**Crystals that contain selenium: band gaps**

Here we collect the band gaps of 11 crystals that contain selenium. The values come from calculations with HSE03, run in VASP. A separate relaxation with PBE+D3(BJ) gave the crystal structures used here. The mean atomic mass is not a calculated result. It follows from the formula.

| crystal | structure | band gap (eV) | mean atomic mass (u) |
|---|---|---|---|
| Bi3SbTe5Se | Cm | 0.418 | 146.6 |
| W2Se3S | P3m1 | 1.146 | 106.1 |
| Sb2TeSe2 | R-3m | 0.315 | 105.8 |
| GaIn3Te2Se2 | P3m1 | 0.667 | 103.4 |
| HfSeS | P-3m1 | 1.067 | 96.5 |
| Sb2Se3 | Pnma | 1.074 | 96.1 |
| GaIn3Se4 | Pm | 0.891 | 91.3 |
| W2SeS3 | Pmn2_1 | 1.229 | 90.5 |
| TaVSe5 | Pm | 0.590 | 89.5 |
| Sn2Se3S | P2/m | 1.002 | 84.4 |
| Zr3SnSe6S2 | Pm | 0.000 | 77.5 |

The band gap and the mean atomic mass appear unrelated in this table.